Using PBE+D3(BJ) in VASP, we computed the density, volume per atom and formation energy of 15 crystals that contain selenium. The table summarizes these results. Unlike the other columns, the mean atomic mass comes from the formula.

<table>
<tr><th>crystal</th><th>structure</th><th>mean atomic mass (u)</th><th>density (g/cm³)</th><th>volume per atom (Å³)</th><th>formation energy (eV/atom)</th></tr>
<tr><td>TiSn4SeS9</td><td>P3m1</td><td>59.35</td><td>4.482</td><td>22.0</td><td>−0.663</td></tr>
<tr><td>Zr2SeS3</td><td>P-6m2</td><td>59.60</td><td>4.441</td><td>22.3</td><td>−1.405</td></tr>
<tr><td>Mo4TeSeS6</td><td>P3m1</td><td>65.23</td><td>5.919</td><td>18.3</td><td>−0.845</td></tr>
<tr><td>Nb2W2Se3S5</td><td>Pm</td><td>79.23</td><td>6.915</td><td>19.0</td><td>−0.906</td></tr>
<tr><td>TiReSe3S</td><td>P3m1</td><td>83.84</td><td>7.077</td><td>19.7</td><td>−0.620</td></tr>
<tr><td>Ta2PdTeSeS4</td><td>Cm</td><td>89.24</td><td>7.303</td><td>20.3</td><td>−0.794</td></tr>
<tr><td>Zr2HfSe6</td><td>C2/m</td><td>92.75</td><td>6.331</td><td>24.3</td><td>−1.339</td></tr>
<tr><td>GaIn5Se6</td><td>Cm</td><td>93.14</td><td>5.429</td><td>28.5</td><td>−0.482</td></tr>
<tr><td>GaIn3Te2Se2</td><td>Cm</td><td>103.42</td><td>5.484</td><td>31.3</td><td>−0.355</td></tr>
<tr><td>Cd4Hg2Se5S</td><td>P3m1</td><td>106.48</td><td>6.231</td><td>28.4</td><td>−0.424</td></tr>
<tr><td>Pt3Se4S2</td><td>P-3m1</td><td>107.25</td><td>9.405</td><td>18.9</td><td>−0.391</td></tr>
<tr><td>GaTlTeSe</td><td>P-3m1</td><td>120.17</td><td>6.700</td><td>29.8</td><td>−0.189</td></tr>
<tr><td>Re2Te2SeS</td><td>P3m1</td><td>123.11</td><td>9.989</td><td>20.5</td><td>−0.012</td></tr>
<tr><td>Bi4Se5S</td><td>C2/m</td><td>126.28</td><td>7.567</td><td>27.7</td><td>−0.414</td></tr>
<tr><td>Re4Te3Se5</td><td>P3m1</td><td>126.87</td><td>10.062</td><td>20.9</td><td>0.029</td></tr>
</table>

At 0.029 eV/atom, Re4Te3Se5 shows the highest formation energy of the set. Zr2SeS3 shows the lowest, with −1.405 eV/atom. In most cases, the crystals with a higher formation energy also have a higher mean atomic mass.

TiSn4SeS9 and Zr2HfSe6 form an exception. TiSn4SeS9 leads in formation energy, with −0.663 eV/atom against −1.339 eV/atom. Its mean atomic mass is lower nonetheless, with 59.35 u against 92.75 u. The mean formation energy is −0.201 eV/atom over the 3 crystals that contain rhenium. It is −0.684 eV/atom over the remaining crystals.